### Calculated density, volume per atom and formation energy of crystals of space group P3m1 that contain nitrogen

All entries in the table come from PBEsol calculations in GPAW and give the density, volume per atom and formation energy of 11 crystals of space group P3m1 that contain nitrogen.

```
crystal    density (g/cm³)  volume per atom (Å³)  formation energy (eV/atom)
Ti2W3CN4              12.0                  9.88                     −0.9303
HgSiN2                 8.6                 12.32                      0.1271
CdSiN2                 5.8                 12.02                     −0.1865
InTlN2                 8.8                 16.31                      0.4012
In6As3P2N              5.5                 24.91                     −0.0608
ZrNb2VN4               7.8                 10.21                     −1.3900
Al6PN5                 3.1                 11.82                     −1.1322
ZnSiN2                 4.8                 10.46                     −0.5619
HfTiRuN3              10.1                 10.08                     −1.1002
WMo7N8                10.2                  9.82                     −0.5956
InBPN                  5.2                 13.67                     −0.1966
```

ZrNb2VN4 sits at the bottom of the formation energy range with −1.3900 eV/atom, and InTlN2 at the top with 0.4012 eV/atom. A higher formation energy mostly goes with a larger volume per atom, though not in every case. Exceptions exist. One is WMo7N8, whose formation energy of −0.5956 eV/atom is higher than the −1.3900 eV/atom of ZrNb2VN4, while its volume per atom of 9.82 Å³ is smaller than the 10.21 Å³ of ZrNb2VN4. Down the group, the formation energy values climb without interruption: ZnSiN2 −0.5619 eV/atom, CdSiN2 −0.1865 eV/atom, HgSiN2 0.1271 eV/atom. For the 3 crystals that contain indium, the mean formation energy comes to 0.0479 eV/atom. The other crystals average −0.7212 eV/atom.